**Calculated densities of states near the Fermi level of crystals of space group I4/mmm that contain niobium**

Using LDA as implemented in SIESTA, we computed the densities of states near the Fermi level of 10 crystals of space group I4/mmm that contain niobium. The table below summarizes these values. The calculations start from structures that had already been relaxed with PBEsol. The mean atomic mass listed here is fixed by the formula and is therefore not an outcome of the calculations.

| crystal | mean atomic mass (u) | DOS within 0.2 eV of the Fermi level (states/eV per atom) |
|---|---|---|
| TaNb7 | 103.9 | 1.48 |
| Nb4N3 | 59.1 | 0.40 |
| Ta2Nb2C3 | 83.4 | 0.39 |
| NbAl3 | 43.5 | 0.14 |
| Nb4CN2 | 58.8 | 0.47 |
| Nb7Mo | 93.3 | 1.26 |
| NbPd3 | 103.0 | 0.47 |
| Nb7W | 104.3 | 1.25 |
| Nb2W2C3 | 84.2 | 0.51 |
| Nb7V | 87.7 | 1.54 |

The values of the density of states near the Fermi level span from 0.14 states/eV per atom, found for NbAl3, to 1.54 states/eV per atom, found for Nb7V. There is a broad tendency for the mean atomic mass to be higher in crystals whose density of states near the Fermi level is higher. An exception is Nb7V: its density of states near the Fermi level is higher than that of Nb7W (1.54 states/eV per atom against 1.25 states/eV per atom), yet its mean atomic mass is lower (87.7 u against 104.3 u). Another case that runs against the trend involves Nb4CN2 and Ta2Nb2C3. Although the density of states near the Fermi level of Nb4CN2 is higher (0.47 states/eV per atom versus 0.39 states/eV per atom), its mean atomic mass (58.8 u) is lower than that of Ta2Nb2C3 (83.4 u). Averaged over the 3 crystals that contain carbon, the density of states near the Fermi level is 0.46 states/eV per atom, compared with 0.93 states/eV per atom for the remaining ones.